## Table of work function and density of states near the Fermi level for films with (11-20) faces

For 8 films with (11-20) faces, I ran RPBE calculations in GPAW and collected the work function and density of states near the Fermi level in the table below. These runs start from structures that had already been relaxed with PBEsol.

```
crystal          crystal structure                    film  work function (eV)  DOS within 0.2 eV of the Fermi level (states/eV per atom)
TaC(11-20)                 WC type                  10.6 Å                 4.0                                                      0.601
TiWC2(11-20)                     –  8 Å, Ti at the surface                 4.0                                                      0.506
TaP(11-20)                 WC type                  13.1 Å                 4.0                                                      0.406
TaN(11-20)                       –  7 Å, Ta at the surface                 4.3                                                      0.529
AlCuAg(11-20)                 P3m1                   4.2 Å                 4.3                                                      0.537
AuPd(11-20)                      –  8 Å, Pd at the surface                 4.9                                                      0.988
PtRh(11-20)                   R-3m                   8.2 Å                 4.9                                                      1.798
Au3Pd2Pt(11-20)                  –  8 Å, Pt at the surface                 5.0                                                      1.054
```

There is a tendency for the density of states near the Fermi level to be higher where the work function is larger. TaN(11-20) and TaC(11-20) go against this: the work function of TaN(11-20) is larger (4.3 eV against 4.0 eV), yet its density of states near the Fermi level is lower (0.529 states/eV per atom against 0.601 states/eV per atom).